Crystals of space group Cm, calculated Young's modulus, longitudinal speed of sound and volume per atom

Below are Young's modulus, longitudinal speed of sound and volume per atom of 8 crystals of space group Cm. We calculated them with VASP at the PBEsol level.

```
crystal      Young's modulus (GPa)  longitudinal speed of sound (km/s)  volume per atom (Å³)
YSc2InN4                    290.49                               7.637                 12.34
TaNbAs4                     244.67                               5.561                 17.71
Ba2Mg4SbAs3                  77.77                               4.536                 27.71
Na2In2SeS3                   72.76                               4.477                 21.48
Cu2HgSiTe3S                  62.39                               3.766                 25.04
Cd4SeS3                      45.11                               3.996                 25.64
Ga4Te2Se3S                   41.69                               3.120                 27.37
CsRbTeSe4                    23.08                               2.451                 32.94
```

The volume per atom ranges from 12.34 Å³ for YSc2InN4 to 32.94 Å³ for CsRbTeSe4. The volume per atom and the Young's modulus tend to move in opposite directions. Ba2Mg4SbAs3 and Cu2HgSiTe3S go against this tendency. Ba2Mg4SbAs3 has the larger volume per atom (27.71 Å³ against 25.04 Å³), but its Young's modulus is higher (77.77 GPa against 62.39 GPa). 3 crystals in the table contain tellurium. Their mean volume per atom is 28.45 Å³, compared with 20.98 Å³ for the remaining ones.